The maximum gap near the Fermi level, maximum atomic spin moment, defect formation energy and maximum shift of a host atom in this table were calculated for 10 point defects in crystals that contain zinc with PBE. The calculations were run in the unnamed plane-wave code.

\begin{tabular}{lrrrrrr}
\hline
crystal & crystal structure & defect & max. gap near the Fermi level (eV) & max. spin moment of an atom (μB) & defect formation energy (eV) & max. shift of a host atom (Å) \\
\hline
MgZn3O4 & Pm-3m & F interstitial, cell of 33 atoms & 0.800 & 0.433 & 1.42 & 1.82 \\
ZnF2 & P4\_2/mnm & F interstitial, cell of 25 atoms & 2.845 & 0.435 & 1.30 & 0.93 \\
V2ZnO6 & C2 & Zn-on-V antisite, cell of 36 atoms & 1.932 & 0.735 & 9.44 & 0.60 \\
MgZnSiGeO6 & R3 & Ge vacancy, cell of 39 atoms & 2.828 & 0.444 & 9.53 & 0.36 \\
ZnCr2O4 & I4\_1/amd & Cr vacancy, cell of 27 atoms & 0.770 & 2.322 & 4.06 & 0.25 \\
MgZnO2 & P-4m2 & Mg vacancy, cell of 63 atoms & 1.790 & 0.276 & 8.12 & 0.24 \\
ZnRh2O4 & spinel & Rh vacancy, cell of 55 atoms & 0.404 & 0.084 & 0.77 & 0.20 \\
MgZn3Cd2O6 & Cm & Cd vacancy (site 1 of 2), cell of 35 atoms & 0.703 & 0.300 & 4.56 & 0.19 \\
MgZnSe2 & P3m1 & Zn vacancy, cell of 35 atoms & 1.510 & 0.211 & 3.58 & 0.19 \\
Mg3ZnO4 & Cmmm & Mg vacancy (site 1 of 2), cell of 31 atoms & 3.150 & 0.165 & 7.69 & 0.15 \\
\hline
\end{tabular}

The maximum atomic spin moment ranges from 0.084 μB for the Rh vacancy in ZnRh2O4 to 2.322 μB for the Cr vacancy in ZnCr2O4. Taken as a whole, the table shows a tendency for the maximum atomic spin moment to be larger in crystals whose maximum shift of a host atom is larger. Not every pair follows the pattern. For the F interstitial in MgZn3O4 and the Cr vacancy in ZnCr2O4, the maximum shifts of a host atom are 1.82 Å and 0.25 Å, so the F interstitial in MgZn3O4 has the larger maximum shift of a host atom, yet the maximum atomic spin moments are 0.433 μB and 2.322 μB, and the maximum atomic spin moment of the F interstitial in MgZn3O4 is the smaller one. The 6 crystals that contain magnesium have a mean maximum atomic spin moment of 0.305 μB, and the others one of 0.894 μB.